Table of crystals that contain oxygen with their band gaps

The following table collects calculated band gaps for 9 crystals that contain oxygen. We obtain them with PBE0 in VASP. A relaxation with PBEsol precedes these calculations and supplies the structures. The calculations do not produce the mean atomic mass. It follows from the formula.

```json
[
  {"crystal": "Sc2O3 (P-3m1)", "band gap (eV)": 6.0, "mean atomic mass (u)": 27.58},
  {"crystal": "SiGeO4 (Cmmm)", "band gap (eV)": 5.9, "mean atomic mass (u)": 27.45},
  {"crystal": "PdO (P4_2/mmc)", "band gap (eV)": 1.7, "mean atomic mass (u)": 61.21},
  {"crystal": "HfWO5 (Pmma)", "band gap (eV)": 1.7, "mean atomic mass (u)": 63.19},
  {"crystal": "SnSiO4 (I-4)", "band gap (eV)": 5.8, "mean atomic mass (u)": 35.13},
  {"crystal": "TaVCdO6 (Cm)", "band gap (eV)": 4.2, "mean atomic mass (u)": 48.92},
  {"crystal": "SiGeO4 (Pmmm)", "band gap (eV)": 5.7, "mean atomic mass (u)": 27.45},
  {"crystal": "CaLa2TiO6 (P2_1/c)", "band gap (eV)": 5.8, "mean atomic mass (u)": 46.18},
  {"crystal": "BaSrSnO4 (Cmc2_1)", "band gap (eV)": 5.1, "mean atomic mass (u)": 58.24}
]
```

Although the band gap of SiGeO4 (Pmmm) (5.7 eV) almost equals that of CaLa2TiO6 (5.8 eV), their mean atomic masses differ clearly: 27.45 u against 46.18 u. When we move to crystals whose band gap is larger, the mean atomic mass mostly becomes lower. The tendency does not hold for Sc2O3 and SiGeO4 (Pmmm). Although Sc2O3 has a larger band gap (6.0 eV against 5.7 eV), its mean atomic mass is higher than that of SiGeO4 (Pmmm) (27.58 u against 27.45 u). Crystals that contain silicon, 3 in this table, reach a mean band gap of 5.8 eV, while the others average 4.1 eV.